Computed minimum direct gap and density for a set of crystals of three elements

For 12 crystals of three elements, the minimum direct gap and density were calculated with r2SCAN in the unnamed code and are given in the table.

```
crystal                minimum direct gap (eV)  density (g/cm³)
CaZrF6 (Fm-3m)                           7.701              2.6
ZrSiO4 (C2/m)                            4.885              4.2
Mg7ZnO8 (Cmmm)                           4.745              4.0
RbNbO3 (P4mm)                            3.106              4.6
MgCdS2 (I-42d)                           2.710              3.5
AlAgO2 (P3m1)                            2.338              6.5
LuInO3 (R-3c)                            1.909              8.1
TiPb2O6 (C222)                           1.896              4.3
Bi2SeO2 (I4/mmm)                         1.784              9.4
Ge3Sn3N8 (Cc)                            1.647              5.6
ThPdSn (half-Heusler)                    0.662              9.7
SiGe8Sn (Cm)                             0.354              5.1
```

Density ranges from 2.6 g/cm³ for CaZrF6 to 9.7 g/cm³ for ThPdSn. The tendency is clear but not strict: a higher density usually means a smaller minimum direct gap. LuInO3 and SiGe8Sn do not fit. The density is higher for LuInO3 (8.1 g/cm³ against 5.1 g/cm³), while the minimum direct gap of LuInO3 is larger (1.909 eV against 0.354 eV). The trend fails for ZrSiO4 and MgCdS2 as well: although ZrSiO4 has the higher density of the two (4.2 g/cm³, compared with 3.5 g/cm³ for MgCdS2), its minimum direct gap of 4.885 eV is larger than the 2.710 eV of MgCdS2.